Table 1 lists the density, maximum atomic spin moment and mean nearest-neighbour distance of 15 crystals of space group Imma, calculated at the PBE level with VASP 6.6.1.

```json
[
  {"crystal": "MnFeNi5Pt", "density (g/cm³)": 10.40, "max. spin moment of an atom (μB)": 3.44, "mean nearest-neighbour distance (Å)": 2.51},
  {"crystal": "HfFeNi", "density (g/cm³)": 11.65, "max. spin moment of an atom (μB)": 1.65, "mean nearest-neighbour distance (Å)": 2.58},
  {"crystal": "VO2", "density (g/cm³)": 2.86, "max. spin moment of an atom (μB)": 1.05, "mean nearest-neighbour distance (Å)": 1.80},
  {"crystal": "ScFePd", "density (g/cm³)": 7.11, "max. spin moment of an atom (μB)": 2.42, "mean nearest-neighbour distance (Å)": 2.65},
  {"crystal": "VMnCoS4", "density (g/cm³)": 4.07, "max. spin moment of an atom (μB)": 3.75, "mean nearest-neighbour distance (Å)": 2.31},
  {"crystal": "FeNiO2", "density (g/cm³)": 6.22, "max. spin moment of an atom (μB)": 3.74, "mean nearest-neighbour distance (Å)": 2.12},
  {"crystal": "ScFeRh", "density (g/cm³)": 7.29, "max. spin moment of an atom (μB)": 2.20, "mean nearest-neighbour distance (Å)": 2.61},
  {"crystal": "LaMnCo", "density (g/cm³)": 8.06, "max. spin moment of an atom (μB)": 2.83, "mean nearest-neighbour distance (Å)": 2.72},
  {"crystal": "YFeCu", "density (g/cm³)": 7.00, "max. spin moment of an atom (μB)": 1.78, "mean nearest-neighbour distance (Å)": 2.70},
  {"crystal": "CuAgO4", "density (g/cm³)": 4.85, "max. spin moment of an atom (μB)": 0.04, "mean nearest-neighbour distance (Å)": 1.95},
  {"crystal": "MnFeAgO4", "density (g/cm³)": 5.75, "max. spin moment of an atom (μB)": 3.59, "mean nearest-neighbour distance (Å)": 1.99},
  {"crystal": "NdSiGe", "density (g/cm³)": 6.23, "max. spin moment of an atom (μB)": 3.10, "mean nearest-neighbour distance (Å)": 2.66},
  {"crystal": "MgV2O4", "density (g/cm³)": 4.20, "max. spin moment of an atom (μB)": 2.02, "mean nearest-neighbour distance (Å)": 1.94},
  {"crystal": "NiIr", "density (g/cm³)": 16.15, "max. spin moment of an atom (μB)": 0.26, "mean nearest-neighbour distance (Å)": 2.60},
  {"crystal": "LiMnFeO4", "density (g/cm³)": 4.33, "max. spin moment of an atom (μB)": 2.71, "mean nearest-neighbour distance (Å)": 1.92}
]
```

The mean nearest-neighbour distance ranges from 1.80 Å for VO2 to 2.72 Å for LaMnCo. There is a clear tendency for the mean nearest-neighbour distance to be larger in crystals whose density is higher. For MnFeNi5Pt and NdSiGe, the trend does not hold: the density is 10.40 g/cm³ for MnFeNi5Pt and 6.23 g/cm³ for NdSiGe, whereas the mean nearest-neighbour distance is 2.51 Å and 2.66 Å, respectively, so the mean nearest-neighbour distance of MnFeNi5Pt is smaller. A further exception is HfFeNi compared with YFeCu: its density is higher (11.65 g/cm³ against 7.00 g/cm³), yet its mean nearest-neighbour distance is smaller (2.58 Å against 2.70 Å). FeNiO2 and NdSiGe have nearly the same density (6.22 g/cm³ and 6.23 g/cm³) but clearly different mean nearest-neighbour distances (2.12 Å and 2.66 Å).